## Calculated lattice parameter c and elastic constant C44 of crystals with the wurtzite structure

Below are the calculated lattice parameter c and elastic constant C44 of 13 crystals with the wurtzite structure. All values were obtained with SevenNet-l3i5 in SevenNet.

| crystal | c (Å) | C44 (GPa) |
|---|---|---|
| GePb | 7.56 | 4 |
| InSb | 7.69 | 10 |
| HgS | 6.95 | 12 |
| CuI | 7.04 | 12 |
| ZnTe | 7.18 | 16 |
| InAs | 7.12 | 20 |
| SiSn | 7.05 | 24 |
| InP | 6.89 | 32 |
| SiGe | 6.49 | 34 |
| WN | 6.46 | 34 |
| InN | 5.79 | 45 |
| GaN | 5.24 | 83 |
| SiC | 5.07 | 104 |

The highest elastic constant C44 in the table belongs to SiC, at 104 GPa. The lowest elastic constant C44 belongs to GePb, at 4 GPa. Crystals with a higher elastic constant C44 tend to have a smaller lattice parameter c. InAs and HgS run against this tendency: InAs has the higher elastic constant C44 (20 GPa against 12 GPa), yet its lattice parameter c is larger (7.12 Å against 6.95 Å). Crystals that contain silicon, 3 in number, average an elastic constant C44 of 54 GPa. The rest average 27 GPa. Moving down the group in the series InN 45 GPa, InP 32 GPa, InAs 20 GPa, InSb 10 GPa, the elastic constant C44 drops at each step.